# Results for crystals that contain gallium: mean nearest-neighbour distance, elastic constant C13 and Young's modulus

We calculated the mean nearest-neighbour distance, elastic constant C13 and Young's modulus of 8 crystals that contain gallium with SevenNet-0, using SevenNet, and collected the results in this table.

<table>
<tr><th>crystal</th><th>structure</th><th>mean nearest-neighbour distance (Å)</th><th>C13 (GPa)</th><th>Young's modulus (GPa)</th></tr>
<tr><td>Sc2AlGa3In2O12</td><td>R3</td><td>1.9740</td><td>98.61</td><td>176.0</td></tr>
<tr><td>Ba3VGa3Si2O14</td><td>P321</td><td>1.8698</td><td>68.65</td><td>106.9</td></tr>
<tr><td>GaAuSn2O6</td><td>R3</td><td>2.0760</td><td>86.87</td><td>79.3</td></tr>
<tr><td>Al4GaP5</td><td>I-4</td><td>2.3813</td><td>68.04</td><td>81.1</td></tr>
<tr><td>Ga5SbAs4</td><td>R3m</td><td>2.5003</td><td>33.30</td><td>56.5</td></tr>
<tr><td>Ga5SbP4</td><td>I-4m2</td><td>2.4085</td><td>51.16</td><td>66.5</td></tr>
<tr><td>Ba2LiGaO4</td><td>P4/mmm</td><td>2.1257</td><td>49.30</td><td>86.1</td></tr>
<tr><td>YGaN2</td><td>P4/mmm</td><td>2.3055</td><td>136.04</td><td>251.6</td></tr>
</table>

- On the whole, a higher Young's modulus goes along with a higher elastic constant C13 in this table.
- Compare Ba2LiGaO4 with GaAuSn2O6. Although the Young's modulus of Ba2LiGaO4 is higher (86.1 GPa against 79.3 GPa), its elastic constant C13 is lower, at 49.30 GPa against 86.87 GPa.
- Among these, YGaN2 has the highest elastic constant C13 (136.04 GPa) and Ga5SbAs4 has the lowest elastic constant C13 (33.30 GPa).

Keep in mind that these results say nothing about whether each crystal can be made. Some are known only from calculations.